Calculated density, lattice parameter a and Fermi velocity of crystals with the half-Heusler structure

In this example we consider 13 crystals with the half-Heusler structure. For each of them the density, lattice parameter a and Fermi velocity were calculated at the LAK level using VASP, and the results are collected in the following table.

```
crystal  density (g/cm³)  a (Å)  mean Fermi velocity (×10⁵ m/s)
MgPtSb             8.879   6.34                            8.41
TaNiSi             9.679   5.68                            4.13
TiMoSi             5.195   6.03                            2.06
MgPdSb             6.428   6.39                            8.22
AlCoPt             9.320   5.85                            2.48
TiNiSb             7.066   5.99                            2.81
MgNiSb             5.976   6.11                            6.75
TiCuMo             6.058   6.10                            3.15
MgAuN              8.883   5.60                            2.91
NbNiSi             6.382   5.72                            3.19
VNiSi              5.494   5.50                            1.63
AlCoCu             5.794   5.55                            3.07
ZnAuAs             9.125   6.26                            7.76
```

There is a general tendency for the lattice parameter a to be larger where the Fermi velocity is higher. Not every crystal fits this picture. For TaNiSi the Fermi velocity is 4.13 ×10⁵ m/s, which is higher than the 2.06 ×10⁵ m/s of TiMoSi, but for TiMoSi the lattice parameter a is 6.03 Å, and that of TaNiSi, 5.68 Å, is smaller. Among these crystals, the lattice parameter a is largest for MgPdSb and smallest for VNiSi, with values of 6.39 Å and 5.50 Å respectively.